Here we look at 9 crystals that contain aluminium. Their mean nearest-neighbour distance and formation energy were calculated with PBE, using Quantum ESPRESSO 7.5, and are collected in the table.

```
crystal	structure	mean nearest-neighbour distance (Å)	formation energy (eV/atom)
CsSrAl7Ge	P4mm	2.8387	-0.07
Al3InSb4	P-43m	2.7219	-0.15
Al2Co	P-3m1	2.4571	-0.20
Al4CoNi2Pt	I4/mmm	2.5516	-0.66
Ti6AlSiC4	P-6m2	2.2203	-0.85
YAlPd	P-62m	2.7884	-0.87
ScAlGa2N4	P-4m2	1.9744	-0.92
ScAlGaN3	I4mm	2.0446	-0.95
VAl3O6	R3	1.8899	-2.73
```

On the whole, a larger mean nearest-neighbour distance goes with a higher formation energy in this table. Check YAlPd and Al2Co for yourself. YAlPd has the larger mean nearest-neighbour distance (2.7884 Å, against 2.4571 Å for Al2Co), yet its formation energy (−0.87 eV/atom) is lower than that of Al2Co (−0.20 eV/atom). The mean nearest-neighbour distance ranges from 1.8899 Å for VAl3O6 up to 2.8387 Å for CsSrAl7Ge. Calculations of this kind do not tell us whether all of these crystals can be made. Some of them exist only on paper.